### Table of calculated ionisation energy and minimum direct gap for films that contain arsenic

For 8 films that contain arsenic, the ionisation energy and minimum direct gap were calculated with PBEsol. The calculations were performed with VASP, and the results are collected in the table. Structural relaxation was carried out with PBE before the calculations reported here.

```
crystal,crystal structure,film,ionisation energy (eV),minimum direct gap (eV)
In2BAs3(11-20),P3m1,8.1 Å,4.78,0.814
NaMgAs(001),P4/nmm,21.6 Å,3.02,0.949
AlIn4Sb3As2(11-20),R3m,9.0 Å,4.79,0.745
AlInAsP(11-20),R3m,6.2 Å,5.30,0.502
AlGa3Sb2As2(11-20),P3m1,10.5 Å,4.88,0.870
Ga3SbAs2(11-20),P3m1,8.4 Å,4.82,0.899
AlGa2SbAs2(11-20),P3m1,6.3 Å,5.04,0.407
As2Te3(100),C2/m,7.0 Å,4.87,0.723
```

The minimum direct gaps and ionisation energies in the table are broadly anticorrelated: crystals with a larger minimum direct gap mostly show a lower ionisation energy. One deviation from the trend is found when AlGa3Sb2As2(11-20) is compared with AlIn4Sb3As2(11-20): with a larger minimum direct gap (0.870 eV against 0.745 eV), AlGa3Sb2As2(11-20) nevertheless has an ionisation energy that is higher (4.88 eV against 4.79 eV). The 4 crystals that contain aluminium have a mean minimum direct gap of 0.631 eV, whereas the mean for the remaining crystals is 0.846 eV. The minimum direct gap is largest for NaMgAs(001) (0.949 eV) and smallest for AlGa2SbAs2(11-20) (0.407 eV).